**Computed formation energy and volume per atom across crystals that contain nitrogen**

Calculations with VASP at the mBEEF level have now been completed for 10 crystals that contain nitrogen, and the table gives their formation energy and volume per atom. The mean atomic mass is not a calculated result but follows from the formula.

<table>
<tr><th>crystal</th><th>structure</th><th>formation energy (eV/atom)</th><th>volume per atom (Å³)</th><th>mean atomic mass (u)</th></tr>
<tr><td>Zr2HfTiN2</td><td>Amm2</td><td>-1.307</td><td>14.77</td><td>73</td></tr>
<tr><td>Si5SnN8</td><td>Pm</td><td>-0.922</td><td>11.24</td><td>27</td></tr>
<tr><td>YScIn2N4</td><td>P2/m</td><td>-0.876</td><td>12.84</td><td>52</td></tr>
<tr><td>TaNb4C2N3</td><td>P-6m2</td><td>-0.812</td><td>10.92</td><td>62</td></tr>
<tr><td>Nb4WC2N3</td><td>P-6m2</td><td>-0.798</td><td>10.71</td><td>62</td></tr>
<tr><td>Nb4VC2N3</td><td>P-6m2</td><td>-0.787</td><td>10.54</td><td>49</td></tr>
<tr><td>Mg2AuN</td><td>R3m</td><td>-0.697</td><td>14.07</td><td>65</td></tr>
<tr><td>Mg2Sc6N</td><td>Fm-3m</td><td>-0.455</td><td>21.24</td><td>37</td></tr>
<tr><td>W6P5N</td><td>P-62m</td><td>-0.132</td><td>13.48</td><td>106</td></tr>
<tr><td>GaIn3N4</td><td>P-43m</td><td>-0.112</td><td>14.48</td><td>59</td></tr>
</table>

Here, volume per atom seems unrelated to formation energy. The largest volume per atom in the table belongs to Mg2Sc6N, at 21.24 Å³, and the smallest to Nb4VC2N3, at 10.54 Å³.